This table gives calculated change in volume per atom and maximum gap near the Fermi level for 10 mercury-doped crystals. All values come from r2SCAN+D3(BJ) calculations that we run in the unnamed plane-wave code.

| crystal | crystal structure | defect | change in volume (%) | max. gap near the Fermi level (eV) |
|---|---|---|---|---|
| AlGa3O6 | R3 | Hg-doped, cell of 40 atoms | 2.65 | 2.9 |
| Ag2BiO3 | Pc | Hg-doped, cell of 24 atoms | 2.53 | 0.7 |
| Ga3InCu4O8 | P2/m | Hg-doped, cell of 32 atoms | 2.47 | 0.4 |
| BP | wurtzite | Hg-doped, cell of 72 atoms | 2.44 | 0.7 |
| ZnS | P6_3mc | Hg-doped, cell of 48 atoms | 1.20 | 2.5 |
| GaS | R-3m | Hg-doped, cell of 28 atoms | 0.40 | 1.7 |
| CdS | wurtzite | Hg-doped, cell of 36 atoms | 0.14 | 1.5 |
| CdTe | P3_121 | Hg-doped, cell of 24 atoms | 0.08 | 0.5 |
| MgInAg2F7 | Imma | Hg-doped, cell of 44 atoms | -0.31 | 1.7 |
| GaInP2 | R3m | Hg-doped, cell of 28 atoms | -0.49 | 1.0 |

Sorting the crystals by change in volume per atom does not bring the maximum gap near the Fermi level into any clear order. The maximum gap near the Fermi level ranges from 0.4 eV for Hg-doped Ga3InCu4O8 up to 2.9 eV for Hg-doped AlGa3O6.